Calculated Young's modulus, volume per atom and elastic constant C33 for crystals of space group P3m1

So what we're looking at is Young's modulus, volume per atom and elastic constant C33 for 9 crystals of space group P3m1, all calculated with PET-OMat-S in UPET.

```json
[
  {"crystal": "Ti2Mo2CN3", "Young's modulus (GPa)": 426.7, "volume per atom (Å³)": 10.05, "C33 (GPa)": 658.3},
  {"crystal": "Y3Sc2InN6", "Young's modulus (GPa)": 259.0, "volume per atom (Å³)": 13.36, "C33 (GPa)": 325.0},
  {"crystal": "ZrHf2B2C", "Young's modulus (GPa)": 240.4, "volume per atom (Å³)": 13.74, "C33 (GPa)": 249.3},
  {"crystal": "NbAl2Co8W", "Young's modulus (GPa)": 171.3, "volume per atom (Å³)": 12.04, "C33 (GPa)": 332.4},
  {"crystal": "Co2CuAg", "Young's modulus (GPa)": 140.6, "volume per atom (Å³)": 12.96, "C33 (GPa)": 225.9},
  {"crystal": "In3NiCu", "Young's modulus (GPa)": 83.2, "volume per atom (Å³)": 18.94, "C33 (GPa)": 158.8},
  {"crystal": "Al4Sb3As", "Young's modulus (GPa)": 74.0, "volume per atom (Å³)": 28.51, "C33 (GPa)": 110.5},
  {"crystal": "Sc2CS", "Young's modulus (GPa)": 64.4, "volume per atom (Å³)": 20.13, "C33 (GPa)": 121.0},
  {"crystal": "Mg4Se3S", "Young's modulus (GPa)": 42.6, "volume per atom (Å³)": 25.94, "C33 (GPa)": 69.2}
]
```

There's a tendency here in the other direction. Where the volume per atom is larger, the elastic constant C33 is usually lower. Not every crystal fits, though. Y3Sc2InN6 has a volume per atom of 13.36 Å³ against 12.96 Å³ for Co2CuAg, but its elastic constant C33, at 325.0 GPa, is higher than the 225.9 GPa of Co2CuAg. The volume per atom spans from 10.05 Å³ for Ti2Mo2CN3 up to 28.51 Å³ for Al4Sb3As.